## Computed bulk modulus, formation energy and density of crystals that contain cobalt

For 12 crystals that contain cobalt, the table gives bulk modulus, formation energy and density. The values come from PET-OMat-S calculations run in UPET.

```
crystal              bulk modulus (GPa)  formation energy (eV/atom)  density (g/cm³)
Co3Ni2Si10 (I4/mmm)                 155                     -0.4352              4.9
Co2SbAsS2 (P2_1)                    124                     -0.3764              6.7
CoNiSe4 (P2/m)                       95                     -0.2670              6.8
Mn2CoNiSi2 (P-3m1)                  175                     -0.4430              6.9
Co2PI (P-6m2)                        99                     -0.0007              7.2
Co3Ni (C2/m)                        172                      0.0087              9.0
Cd3CoNi3Ag (P4mm)                    93                      0.2025              9.2
FeCoNiPd (Pmmm)                     179                     -0.0279              9.4
CoNi2PtB4 (Pm)                      268                     -0.1779              9.9
Co6W (I4/mmm)                       208                      0.0853             11.0
TaNbCo4 (P-6m2)                     208                     -0.1847             11.1
TiCo4Ir2W (Amm2)                    247                     -0.3225             13.9
```

Crystals with a higher bulk modulus mostly have a higher density as well. Compare Co3Ni2Si10 with Cd3CoNi3Ag. Co3Ni2Si10 has the higher bulk modulus, 155 GPa against 93 GPa, and still its density of 4.9 g/cm³ is lower than the 9.2 g/cm³ of Cd3CoNi3Ag.